**Results for crystals that contain oxygen: effective hole mass, effective electron mass and band gap**

Using VASP with AM05+U, I calculated the effective hole mass, effective electron mass and band gap of 6 crystals that contain oxygen, and these are the values. I used structures that had been relaxed beforehand with r2SCAN.

```
crystal     structure  hole mass (mₑ)  electron mass (mₑ)  band gap (eV)
TiAl2O5          Cmcm            1.06                2.69          3.414
CaZnC2O6          R-3            2.46                1.00          4.186
CaHgC2O6          R-3            1.86                0.97          2.076
ZrAl2O5          Cmcm            1.16                1.49          4.800
CaMnC2O6          R-3            2.32                1.36          3.846
ZrTiAl4O10       Amm2            1.11                3.91          3.567
```

Most crystals with a larger effective electron mass have a smaller effective hole mass. Compared with CaHgC2O6, CaZnC2O6 has a larger effective electron mass (1.00 mₑ against 0.97 mₑ) and still an effective hole mass that is larger (2.46 mₑ against 1.86 mₑ).